This table holds calculated density and mean nearest-neighbour distance for 14 crystals of space group Pm-3m. The method was PET-OMat-S, run in UPET. Mean atomic mass depends only on the formula. It is not a result of the calculations.

| crystal | mean atomic mass (u) | density (g/cm³) | mean nearest-neighbour distance (Å) |
|---|---|---|---|
| Te | 127.60 | 6.449 | 3.2029 |
| La3InC | 108.71 | 6.268 | 2.8378 |
| Al8NiAg7 | 64.35 | 6.691 | 2.6873 |
| Sm3InN | 115.98 | 7.913 | 2.6830 |
| Y3InC | 78.71 | 5.486 | 2.6641 |
| Mg3ZnS4 | 33.32 | 3.147 | 2.6003 |
| Sc3InC | 52.34 | 4.594 | 2.4669 |
| Mg3TeC | 42.51 | 3.888 | 2.4332 |
| Sc3AlN | 35.17 | 3.385 | 2.3924 |
| Ta4SiC3 | 98.49 | 12.908 | 2.3313 |
| Ti3AlC | 36.52 | 4.155 | 2.2625 |
| Sc3TiN4 | 29.85 | 4.521 | 2.2215 |
| Sr7CaTi8O24 | 35.51 | 4.835 | 2.1289 |
| GaAl3N4 | 25.84 | 4.899 | 2.0613 |

The mean nearest-neighbour distance ranges from 2.0613 Å for GaAl3N4 to 3.2029 Å for Te. Crystals with a larger mean nearest-neighbour distance mostly have a higher mean atomic mass as well. Mg3ZnS4 and Ta4SiC3 break the tendency. With 2.6003 Å, the mean nearest-neighbour distance of Mg3ZnS4 is larger than the 2.3313 Å of Ta4SiC3. Its mean atomic mass, 33.32 u, is lower than the 98.49 u of Ta4SiC3. With 2.6873 Å and 2.6830 Å, the mean nearest-neighbour distance of Al8NiAg7 and Sm3InN is nearly the same. The mean atomic mass of Al8NiAg7 is 64.35 u, that of Sm3InN is 115.98 u.